The table lists the Poisson's ratio, Debye temperature and Young's modulus of 18 crystals of two elements, calculated with PET-OMAD-S+D3(BJ) in UPET.

| crystal | Poisson's ratio | elastic Debye temperature (K) | Young's modulus (GPa) |
|---|---|---|---|
| CuCl (zinc blende) | 0.4518 | 159.61 | 20 |
| CuBr (zinc blende) | 0.4317 | 152.38 | 25 |
| CdSe (wurtzite) | 0.3927 | 166.65 | 36 |
| CaCl2 (fluorite) | 0.3470 | 283.97 | 42 |
| CdS (zinc blende) | 0.3893 | 205.60 | 43 |
| SrCl2 (fluorite) | 0.3287 | 247.85 | 43 |
| InSb (wurtzite) | 0.3122 | 181.27 | 47 |
| LiBr (rock salt) | 0.2063 | 298.42 | 54 |
| InAs (wurtzite) | 0.3207 | 225.13 | 63 |
| GaAs (zinc blende) | 0.2700 | 311.54 | 96 |
| InN (zinc blende) | 0.3352 | 363.09 | 136 |
| AlN (P6_3/mmc) | 0.2645 | 914.25 | 309 |
| GeO2 (rutile) | 0.2708 | 712.58 | 324 |
| Ge3C5 (Cm) | 0.2058 | 784.61 | 366 |
| ScN (rock salt) | 0.1665 | 922.41 | 409 |
| AlN (NiAs type) | 0.1887 | 1143.39 | 485 |
| AlN (rock salt) | 0.1569 | 1222.71 | 547 |
| BN (zinc blende) | 0.1478 | 1785.66 | 786 |

The Debye temperature ranges from 152.38 K for CuBr to 1785.66 K for BN. The Debye temperature and the Young's modulus tend to rise together: a higher Debye temperature usually comes with a higher Young's modulus. The tendency does not hold for CaCl2 and InSb. Although CaCl2 has a higher Debye temperature (283.97 K against 181.27 K), its Young's modulus of 42 GPa is lower than the 47 GPa of InSb. The mean Debye temperature is 1058.59 K among the 6 crystals that contain nitrogen and 310.80 K among the rest.